Calculations with PBE+D3(BJ) in VASP 6.6.1 were carried out for 8 point defects in crystals that contain tin, and the resulting change in volume per atom, density of states near the Fermi level and distance to the site's neighbours are tabulated below.

\begin{tabular}{lrrrrr}
\hline
crystal & crystal structure & defect & change in volume (\%) & DOS within 0.4 eV of the Fermi level (states/eV per atom) & mean distance to neighbours (Å) \\
\hline
SnO & P4/nmm & 12.5\% Sb & -3.48 & 0.111 & 2.13 \\
MoSnSe2S2 & P3m1 & Sc-doped, cell of 24 atoms & -0.97 & 0.205 & 2.59 \\
ZrSnSe4 & P2/m & I-doped, cell of 24 atoms & 3.95 & 0.210 & 3.04 \\
TiSn2Se5S & Cm & Sb-doped, cell of 27 atoms & 0.39 & 0.279 & 2.72 \\
TiSnSe4 & P-3m1 & Br-doped, cell of 24 atoms & 1.42 & 0.307 & 2.72 \\
Sn2TeSeS2 & P3m1 & 12.5\% Bi, −0.75\% biaxial strain in the (0001) plane & 1.31 & 0.320 & 2.94 \\
Hf2SnTe6 & P-3m1 & In-doped, cell of 36 atoms & -0.35 & 0.357 & 2.92 \\
TiSnTe4 & P3m1 & Sb-doped, cell of 24 atoms & 2.69 & 0.524 & 2.97 \\
\hline
\end{tabular}

The largest change in volume per atom in the table is found for I-doped ZrSnSe4, at 3.95 %, and the smallest change in volume per atom for SnO with 12.5% Sb, at −3.48 %. As a rule, though not without exceptions, the distance to the site's neighbours is larger for those crystals whose change in volume per atom is larger. The trend does not hold for Br-doped TiSnSe4 and In-doped Hf2SnTe6: although Br-doped TiSnSe4 has the larger change in volume per atom of the two (1.42 % against −0.35 %), its distance to the site's neighbours of 2.72 Å is smaller than the 2.92 Å of In-doped Hf2SnTe6.